# Calculated mean nearest-neighbour distance and density of crystals that contain niobium

The following table gives calculated values for the mean nearest-neighbour distance and density of 9 crystals that contain niobium. The calculations were carried out in VASP 6.6.1 with PBEsol. The column of mean atomic masses requires no calculation of this kind, since it is determined by the formula alone.

```
crystal     structure  mean nearest-neighbour distance (Å)  density (g/cm³)  mean atomic mass (u)
Nb2MoSi6         C222                                2.548            5.937                 50.03
Li2NbBiO6        Amm2                                1.926            4.599                 41.18
Hf3NbO8          Cmmm                                2.159           10.023                 63.03
Li2TaNbSe6        R-3                                2.555            6.023                 76.16
NbCrSi          P-62m                                2.458            7.006                 57.66
Ta3NbRh12       Im-3m                                2.719           13.652                116.92
MgNb2O6        P2_1/c                                1.910            5.012                 34.01
Hf2NbVN4          P-1                                2.113           10.893                 69.61
Nb6AlSb          Pm-3                                2.633            8.381                 88.27
```

The density ranges from 4.599 g/cm³ for Li2NbBiO6 to 13.652 g/cm³ for Ta3NbRh12. There is a general tendency for the density to be higher where the mean atomic mass is higher. The tendency does not hold for every pair. Compare Li2TaNbSe6 and Hf3NbO8: Li2TaNbSe6 has the higher mean atomic mass (76.16 u against 63.03 u), while its density is lower (6.023 g/cm³ against 10.023 g/cm³). Density is mean atomic mass over volume per atom, and both quantities matter. The atoms of Li2TaNbSe6 are heavier than those of Hf3NbO8, but they also occupy more space, 20.997 Å³ against 10.443 Å³. This larger volume per atom is what makes Li2TaNbSe6 the less dense of the two.